Table of formation energy, volume per atom and minimum optical phonon frequency for 11 crystals that contain boron. The calculations were done in the unnamed plane-wave code with LDA.

```
crystal    structure  formation energy (eV/atom)  volume per atom (Å³)  min. optical phonon at Γ (cm⁻¹)
Ga2BP3            Cc                     −0.3266                16.372                            100.1
BN          wurtzite                     −1.5414                 5.755                            476.4
Ga3BSbP3        Pmm2                     −0.1391                19.018                             21.4
Al2InBAs4        R3m                     −0.0812                21.254                             41.8
B4PN3           Pmm2                     −0.6510                10.286                           −198.8
AlB5As6        P-6m2                      0.6443                18.946                           −331.4
Al2InBP4         R3m                     −0.2088                18.958                             55.5
B2PN           P-6m2                      0.0855                11.837                           −211.5
InBN2          P-3m1                      0.2823                12.191                           −600.5
InB3Sb4          R3m                      0.4040                20.820                             13.7
Al2InBSb4        R3m                      0.1706                26.908                             31.9
```

The minimum optical phonon frequency runs from −600.5 cm⁻¹ for InBN2 up to 476.4 cm⁻¹ for BN. Roughly speaking, minimum optical phonon frequency runs against formation energy: a higher formation energy mostly goes with a lower minimum optical phonon frequency. Not every pair follows it. For Al2InBAs4 the formation energy is −0.0812 eV/atom and for B4PN3 it is −0.6510 eV/atom, but the minimum optical phonon frequency of Al2InBAs4 (41.8 cm⁻¹) is higher than that of B4PN3 (−198.8 cm⁻¹). Swapping one element for the next one down its group lowers the minimum optical phonon frequency each time: Al2InBP4 55.5 cm⁻¹, Al2InBAs4 41.8 cm⁻¹, Al2InBSb4 31.9 cm⁻¹. Usually LDA underestimates volumes slightly compared with measurement, and densities are slightly high as a result. Phonon frequencies are listed below. Negative values are how imaginary frequencies are written here, and they mean this form of the structure isn't stable.